## Crystals of space group P-3m1 that contain sulfur and their mean nearest-neighbour distance, elastic constant C33 and formation energy

Here are 8 crystals of space group P-3m1 that contain sulfur. The columns show mean nearest-neighbour distance, elastic constant C33 and formation energy. These are calculated values. The method is PET-OMat-S+D3(BJ), and the program is UPET 0.3.1. The mean atomic mass is known from the formula alone. The calculations do not produce it.

```
crystal	mean nearest-neighbour distance (Å)	C33 (GPa)	mean atomic mass (u)	formation energy (eV/atom)
Hf2P2S	2.558	167.28	90.2	-0.922
Hf5Se2S8	2.555	48.62	87.1	-1.632
Hf2Se3S	2.625	46.99	104.3	-1.430
Bi3Te2S	2.985	46.15	152.4	-0.222
ZrSnSe2S2	2.636	38.88	72.0	-0.943
ZrPt3S8	2.412	33.91	77.7	-0.686
TiSn2S6	2.526	30.60	53.1	-0.804
Y2SeS2	2.604	24.01	64.2	-1.656
```

The top value of the elastic constant C33 belongs to Hf2P2S: 167.28 GPa. The bottom value belongs to Y2SeS2: 24.01 GPa. There is a trend here. Where the elastic constant C33 is higher, the mean atomic mass is mostly higher as well. Not every pair fits. Hf2P2S has the higher elastic constant C33, 167.28 GPa compared with 46.15 GPa for Bi3Te2S. Its mean atomic mass, 90.2 u, is lower than the 152.4 u of Bi3Te2S.